## Calculated elastic constant C12 and electron–phonon coupling constant of crystals of space group Fm-3m

The elastic constant C12 and electron–phonon coupling constant reported here for 19 crystals of space group Fm-3m are calculated values. They were obtained with the unnamed plane-wave code, using PBEsol.

```
crystal,C12 (GPa),electron–phonon coupling λ
AlIr7,249.57,0.38
TiIr7,243.66,0.30
AlPt7,229.58,0.42
LiPt7,206.16,0.42
AlRh7,204.30,0.36
TiPd7,176.70,0.29
AlPd7,174.80,0.28
Nb3W,162.76,0.68
Cu7Rh,162.60,0.14
CuAu7,161.80,0.20
Cu7Pd,149.42,0.09
Cu7Au,147.39,0.14
GaCu7,138.47,0.18
Ba2HfTaO6,93.09,0.20
K2NbRuO6,80.83,0.15
K2ZrRuO6,69.49,0.13
Sc6Ga2O,61.13,0.42
Mg2Sc6O,47.49,0.40
Y6Al2C,36.33,0.51
```

With 0.68, Nb3W has the largest electron–phonon coupling constant of all crystals in the table, whereas the electron–phonon coupling constant of Cu7Pd is smallest, at 0.09. No clear relation between the electron–phonon coupling constant and the elastic constant C12 is apparent in this table.

It should be kept in mind that these calculations give no indication of whether all of the crystals can be prepared. Some of them exist only on paper.